Calculated density, mean nearest-neighbour distance, band gap and lattice parameter c for a set of crystals of space group Cc that contain nitrogen

This table gives calculated values of the density, mean nearest-neighbour distance, band gap and lattice parameter c for 9 crystals of space group Cc that contain nitrogen. The calculations used PBEsol and were carried out in GPAW 26.7.0.

| crystal | density (g/cm³) | mean nearest-neighbour distance (Å) | band gap (eV) | c (Å) |
|---|---|---|---|---|
| TiSiN2O | 2.8 | 1.7165 | 2.508 | 5.094 |
| VMnPN | 5.8 | 1.9893 | 0.000 | 5.248 |
| SiGeSnN4 | 5.5 | 1.8067 | 1.539 | 5.963 |
| Si5GeN8 | 3.5 | 1.7446 | 4.096 | 5.707 |
| WMoN2 | 12.9 | 2.1442 | 0.000 | 5.657 |
| Si2PbN4 | 6.4 | 1.7842 | 0.930 | 5.865 |
| TiGeN2O | 3.5 | 1.8127 | 2.579 | 5.253 |
| AlB2N3 | 2.8 | 1.5167 | 3.188 | 5.954 |
| GeCN2O | 4.4 | 1.5055 | 4.016 | 4.467 |

Of all the entries, SiGeSnN4 shows the largest lattice parameter c (5.963 Å), while GeCN2O shows the smallest lattice parameter c (4.467 Å). No evident connection between the mean nearest-neighbour distance and the lattice parameter c can be discerned in these data. Although the mean nearest-neighbour distance of AlB2N3 (1.5167 Å) is close to that of GeCN2O (1.5055 Å), the two crystals differ markedly in lattice parameter c: 5.954 Å against 4.467 Å.

It is well established that PBEsol usually underestimates band gaps relative to measurement.